For 9 crystals of space group P-4m2 that contain antimony, density and volume per atom were calculated with UPET 0.3.1 at the PET-OMAD-S level, and the results are collected below. As for the mean atomic mass, it is given by the formula rather than computed.

| crystal | density (g/cm³) | mean atomic mass (u) | volume per atom (Å³) |
|---|---|---|---|
| Nb2FeRuSb2 | 8.97 | 98 | 18.095 |
| Ga2BiSb | 6.50 | 118 | 30.032 |
| GaSbAs2 | 5.23 | 85 | 27.075 |
| Li4Ag2BiSb | 6.53 | 72 | 18.256 |
| Ta5NbSb2 | 14.33 | 155 | 17.978 |
| Ga4BiSb3 | 6.05 | 107 | 29.250 |
| Nb6GaSb | 8.92 | 94 | 17.426 |
| Sc2NiPdSb2 | 7.05 | 83 | 19.579 |
| In4SbP2N | 5.59 | 82 | 24.386 |

At 30.032 Å³, the volume per atom of Ga2BiSb is the largest in the set, while Nb6GaSb comes lowest with 17.426 Å³. Where the density is higher, the volume per atom is usually smaller.

For Ga2BiSb and GaSbAs2, things go the other way: Ga2BiSb leads in density with 6.50 g/cm³ against 5.23 g/cm³, but its volume per atom is larger, at 30.032 Å³ compared with 27.075 Å³. Mean atomic mass decides the comparison here: 118 u for Ga2BiSb against 85 u for GaSbAs2. Density is that mass divided by the volume per atom, so Ga2BiSb ends up denser even though its volume per atom is larger.